For this table we took 6 films that contain germanium and ran PBE calculations in VASP 6.6.1 to get their band gap, electron affinity and ionisation energy.

```json
[
  {"crystal": "Si3Ge2Sn(100)", "crystal structure": "Imm2", "film": "8.1 Å, H-capped", "band gap (eV)": 0.891, "electron affinity (eV)": 3.6, "ionisation energy (eV)": 4.5},
  {"crystal": "SiGe(010)", "crystal structure": "Cm", "film": "7.9 Å, H-capped", "band gap (eV)": 1.176, "electron affinity (eV)": 3.5, "ionisation energy (eV)": 4.6},
  {"crystal": "ZnGeAsP(11-20)", "crystal structure": "R3m", "film": "8.0 Å", "band gap (eV)": 0.264, "electron affinity (eV)": 4.7, "ionisation energy (eV)": 4.9},
  {"crystal": "BeGeAs2(11-20)", "crystal structure": "R3m", "film": "3.9 Å", "band gap (eV)": 0.948, "electron affinity (eV)": 4.4, "ionisation energy (eV)": 5.3},
  {"crystal": "SiGeO4(001)", "crystal structure": "P2/c", "film": "7.0 Å", "band gap (eV)": 2.781, "electron affinity (eV)": 4.4, "ionisation energy (eV)": 7.2},
  {"crystal": "ZnGeO3(11-20)", "crystal structure": "R3c", "film": "7.6 Å", "band gap (eV)": 1.506, "electron affinity (eV)": 5.7, "ionisation energy (eV)": 7.2}
]
```

As a tendency rather than a strict rule, the crystals with the larger band gaps also had the higher ionisation energies. One exception was Si3Ge2Sn(100) against ZnGeAsP(11-20). Si3Ge2Sn(100) had the larger band gap (0.891 eV against 0.264 eV), yet its ionisation energy was lower, 4.5 eV against 4.9 eV. Of all the crystals, SiGeO4(001) had the largest band gap, 2.781 eV, and ZnGeAsP(11-20) had the smallest band gap, 0.264 eV.